### Calculated distance to the site's neighbours and density of states near the Fermi level of point defects in crystals that contain rhenium

The distance to the site's neighbours and density of states near the Fermi level in this table rest on calculations with PBEsol in VASP and cover 13 point defects in crystals that contain rhenium.

```
crystal,crystal structure,defect,mean distance to neighbours (Å),DOS within 0.4 eV of the Fermi level (states/eV per atom)
ReWO6,P4/mmm,"Ta-doped, cell of 32 atoms",1.95,0.149
Re3MoO12,Pmmm,"V-doped, cell of 32 atoms",1.87,0.170
Re2WO9,P4/mmm,5.56% N,1.86,0.171
ReMoO6,P4mm,4.17% F,2.00,0.203
RuReB4,P-6m2,"Cu-doped, cell of 24 atoms",2.21,0.209
Re2C,P6_3/mmc,"Fe-doped, cell of 24 atoms",2.08,0.302
Re2N,P6_3/mmc,"C-doped, cell of 24 atoms",2.15,0.364
Sr2TiReO6,Fm-3m,"La-doped, cell of 40 atoms",2.74,0.371
Be4GaRe,F-43m,"Zn-doped, cell of 24 atoms",2.59,0.470
CsGaRe2O6,P4/mmm,16.7% N,1.90,0.475
Re3N,Amm2,"W-doped, +3% biaxial strain in the (11-20) plane, cell of 32 atoms",2.80,0.480
RuRe,P3m1,6.67% Pt,2.71,0.763
ReTe2,Pa-3,12.5% Bi,2.92,0.899
```

In most pairs of crystals, the one with the higher density of states near the Fermi level also has the larger distance to the site's neighbours. CsGaRe2O6 with 16.7% N runs against this trend. Its density of states near the Fermi level is higher than that of Cu-doped RuReB4 (0.475 states/eV per atom against 0.209 states/eV per atom), yet its distance to the site's neighbours is smaller (1.90 Å against 2.21 Å). ReTe2 with 12.5% Bi shows the largest distance to the site's neighbours in the table, at 2.92 Å, while Re2WO9 with 5.56% N shows the smallest distance to the site's neighbours, at 1.86 Å.